For 16 point defects in crystals that contain copper, the table gives the change in volume per atom and distance to the site's neighbours as calculated with PET-MAD-S 1.6+D3(BJ) in UPET.

| crystal | crystal structure | defect | change in volume (%) | mean distance to neighbours (Å) |
|---|---|---|---|---|
| ZnCu2GeSe2S2 | Pmn2_1 | 25% I | 7.02 | 2.76 |
| Cu2ZnSnS4 | I-4 | Pb-doped, cell of 32 atoms | 4.72 | 2.74 |
| CuAuO | Cmme | Pb-doped, cell of 24 atoms | 2.92 | 2.39 |
| GaInCu2Se4 | I-4 | Sn-doped, cell of 32 atoms | 1.78 | 2.61 |
| InCuTe2 | I-42d | Ag-doped, cell of 32 atoms | 1.47 | 2.75 |
| CuInS2 | I-42d | Cl-doped, cell of 32 atoms | 1.36 | 2.75 |
| GaCuSe2 | I-42d | Au-doped, cell of 40 atoms | 1.14 | 2.56 |
| CuBiSCl2 | Cmcm | 16.7% Zn | 1.06 | 2.34 |
| GaCuTe2 | I-42d | Zn-doped, cell of 40 atoms | 0.88 | 2.64 |
| Cu3PSe4 | I-42m | Ge-doped, cell of 32 atoms | 0.82 | 2.37 |
| In3CuP2Te2 | P-4m2 | S-doped, cell of 32 atoms | 0.42 | 2.65 |
| CdCu2GeS4 | Pmn2_1 | Ag-doped, cell of 32 atoms | −0.47 | 2.52 |
| CdCu2SnSe4 | I-42m | P-doped, cell of 32 atoms | −0.98 | 2.35 |
| LiCu3I4 | P-43m | Br-doped, cell of 32 atoms | −1.13 | 2.49 |
| Cu2HgGeS4 | I-42m | Ga-doped, cell of 32 atoms | −1.31 | 2.35 |
| InCuGeS4 | I-4 | Si-doped, cell of 35 atoms | −2.66 | 2.16 |

Change in volume per atom and distance to the site's neighbours mostly rise together: a larger change in volume per atom usually means a larger distance to the site's neighbours. Not all crystals follow this. Pb-doped CuAuO has a larger change in volume per atom than S-doped In3CuP2Te2 (2.92 % against 0.42 %) but a smaller distance to the site's neighbours (2.39 Å against 2.65 Å). ZnCu2GeSe2S2 with 25% I has the largest change in volume per atom in the table, 7.02 %, and Si-doped InCuGeS4 the smallest change in volume per atom, −2.66 %.